Here is what I got for 8 crystals of space group Fm-3m that contain chlorine. The table lists their minimum direct gap and formation energy, all calculated with PBEsol in VASP 6.6.1.

| crystal | minimum direct gap (eV) | formation energy (eV/atom) |
|---|---|---|
| TiSnCl6 | 1.455 | -1.30 |
| K2TlBiCl6 | 1.709 | -1.35 |
| Cs2LiBiCl6 | 3.912 | -1.66 |
| Li6ZnCl8 | 4.419 | -1.73 |
| Cs2TiCl6 | 2.255 | -1.92 |
| CaLi6Cl8 | 5.941 | -1.96 |
| K3LaCl6 | 4.493 | -2.08 |
| Cs2NaLaCl6 | 4.994 | -2.19 |

As a rough trend, the entries with a larger minimum direct gap have a lower formation energy. It doesn't hold for every pair. For Cs2LiBiCl6 I get a minimum direct gap of 3.912 eV and a formation energy of -1.66 eV/atom, for Cs2TiCl6 a minimum direct gap of 2.255 eV and a formation energy of -1.92 eV/atom, so Cs2LiBiCl6 has the larger minimum direct gap but its formation energy is higher.

I get the largest minimum direct gap for CaLi6Cl8, 5.941 eV, and the smallest minimum direct gap for TiSnCl6, 1.455 eV. Taking only the 3 crystals that contain lithium, the average minimum direct gap is 4.757 eV. The remaining crystals average 2.981 eV.